Crystals of space group C2 and their volume per atom, band gap and density

For 17 crystals of space group C2 we compute the volume per atom, band gap and density with r2SCAN, using VASP 6.6.1, and collect the results in the table below.

```
crystal       volume per atom (Å³)  band gap (eV)  density (g/cm³)
Si4GeSnO12                    13.5           4.54            3.394
YScSi2O7                      12.2           5.29            3.738
AlGa3Ag4S8                    21.4           1.75            4.480
Cd4P6ICl                      23.5           1.46            4.705
Cs2GePbO4                     24.7           2.84            5.133
Al2B3Sb5                      22.3           0.88            5.174
Li7Mn4IrO12                    8.7           0.57            5.184
Cd2Cu3AgI8                    34.5           1.72            5.296
Zn6Te5S                       26.9           1.68            5.473
Zr2Ti2Si5Ge3                  16.0           0.00            5.509
Mg2CdHg3Te6                   34.9           0.74            6.065
Al3Mo3Si2Ge                   14.4           0.00            6.367
ZrTiN2                        10.9           0.00            6.369
Ta2Pb3O8                      15.3           3.48            9.250
TaNb3N4                       10.9           0.58            9.860
Ta2Mo8Si3Ge3                  15.0           0.00            9.913
GaWP                          14.4           0.00           10.908
```

For the density, GaWP marks the upper end of the table at 10.908 g/cm³, and Si4GeSnO12 marks the lower end at 3.394 g/cm³. The band gap and the density largely run against each other: where the band gap is larger, the density is usually lower. One exception concerns Ta2Pb3O8 and Li7Mn4IrO12: Ta2Pb3O8 has the larger band gap, 3.48 eV compared with 0.57 eV, but its density, 9.250 g/cm³, is higher than the 5.184 g/cm³ of Li7Mn4IrO12. For Li7Mn4IrO12 the band gap is 0.57 eV, for TaNb3N4 it is 0.58 eV, almost the same. The density, in contrast, differs clearly: 5.184 g/cm³ and 9.860 g/cm³. If we separate the 3 crystals that contain tantalum from the rest, their mean density is 9.674 g/cm³, against 5.557 g/cm³ for the remainder.